Computed ionisation energy, electron affinity and band gap for films with (11-20) faces

We calculate ionisation energy, electron affinity and band gap for 17 films with (11-20) faces with PBE, running SIESTA, and list the results below. Before these calculations, another method, PBEsol, relaxes the crystal structures.

```
crystal            crystal structure             film  ionisation energy (eV)  electron affinity (eV)  band gap (eV)
PdTeSe(11-20)                   P3m1            3.9 Å                   4.259                     4.1           0.19
MnZnTe2(11-20)                   R3m            4.3 Å                   4.693                     4.0           0.74
GaInSbP(11-20)                  P3m1            8.4 Å                   4.708                     3.7           1.01
K4ZnP2(11-20)                   R-3m            5.6 Å                   1.436                     0.4           1.02
AlGa4Sb5(11-20)                  R3m            4.3 Å                   4.713                     3.6           1.15
GaInBi2(11-20)                  P3m1            4.6 Å                   4.375                     3.2           1.16
CdSnO3(11-20)                    R-3            8.2 Å                   6.779                     5.5           1.23
YZnPO(11-20)                    R-3m            9.6 Å                   3.894                     2.6           1.29
GaInS3(11-20)                    R3c           12.7 Å                   6.491                     5.0           1.49
Al4GaSb4P(11-20)                 R3m            4.3 Å                   5.017                     3.5           1.54
SiGe(11-20)                     R-3m  5.9 Å, H-capped                   4.699                     3.1           1.57
ScGaN2(11-20)                   P3m1            5.0 Å                   4.140                     2.5           1.60
HgCdSe2(11-20)                  P3m1            6.5 Å                   5.538                     3.9           1.68
Sc2AlGaN4(11-20)                P3m1            5.0 Å                   4.141                     2.4           1.77
AlIn4As2P3(11-20)                R3m            4.2 Å                   5.314                     3.5           1.86
Hg2AsI(11-20)                    R3m            6.7 Å                   5.200                     3.3           1.93
Mg2Zn2CdS5(11-20)                R3m            3.9 Å                   6.047                     3.2           2.82
```

The table shows the electron affinity mostly following the ionisation energy: higher ionisation energy, larger electron affinity. Mg2Zn2CdS5(11-20) and PdTeSe(11-20) do not fit the tendency. With the higher ionisation energy (6.047 eV against 4.259 eV), Mg2Zn2CdS5(11-20) still has the smaller electron affinity (3.2 eV against 4.1 eV). The ionisation energy spans from 1.436 eV for K4ZnP2(11-20) to 6.779 eV for CdSnO3(11-20).